## Mean nearest-neighbour distance, formation energy and maximum zone-centre phonon frequency without LO shift of crystals that contain lead

Here we have 12 crystals that contain lead, and for each one the table lists the mean nearest-neighbour distance, formation energy and maximum zone-centre phonon frequency without LO shift, which we calculated with SevenNet-0 in SevenNet.

```
crystal,structure,mean nearest-neighbour distance (Å),formation energy (eV/atom),"max. phonon at Γ, no LO shift (cm⁻¹)"
CuPbSO,Pmmm,2.284,-0.3201,371.26
HfTiPb2Se6,Pmm2,2.580,-0.8288,381.50
CaPb3,Cu3Au type,3.503,-0.3266,81.09
TiPbSeO2,Pmm2,2.171,-1.7349,812.65
ZrTi2Pb3O9,P4/mmm,2.155,-2.3366,727.50
ZrSnPb2O6,R3m,2.145,-1.9635,735.58
Si3Sn2Pb2C3,R3m,2.305,0.3207,761.68
HfNbPb2O6,Pmm2,2.153,-2.2637,566.55
ZrAl2PbO6,R32,1.987,-2.5594,769.92
TaAlPb2O6,Fm-3m,2.126,-2.2383,811.33
Nb6GePb,P-6m2,2.898,0.0165,183.27
ThPb3,Cu3Au type,3.484,-0.2693,73.03
```

The formation energy spans from -2.5594 eV/atom for ZrAl2PbO6 up to 0.3207 eV/atom for Si3Sn2Pb2C3. So mean nearest-neighbour distance and formation energy tend to rise together, and a larger mean nearest-neighbour distance generally means a higher formation energy. Against the trend, CaPb3 has a larger mean nearest-neighbour distance than Si3Sn2Pb2C3, 3.503 Å against 2.305 Å, and a formation energy that is lower, -0.3266 eV/atom against 0.3207 eV/atom. Another case of the same kind is HfTiPb2Se6 next to CuPbSO. Here HfTiPb2Se6 sits at 2.580 Å in mean nearest-neighbour distance and CuPbSO at 2.284 Å, so HfTiPb2Se6 is the one whose mean nearest-neighbour distance is larger. Even so, HfTiPb2Se6 has a formation energy of -0.8288 eV/atom, which is lower than the -0.3201 eV/atom of CuPbSO. Take the 7 crystals that contain oxygen. Their mean formation energy is -1.9166 eV/atom. For the remaining crystals it's -0.2175 eV/atom.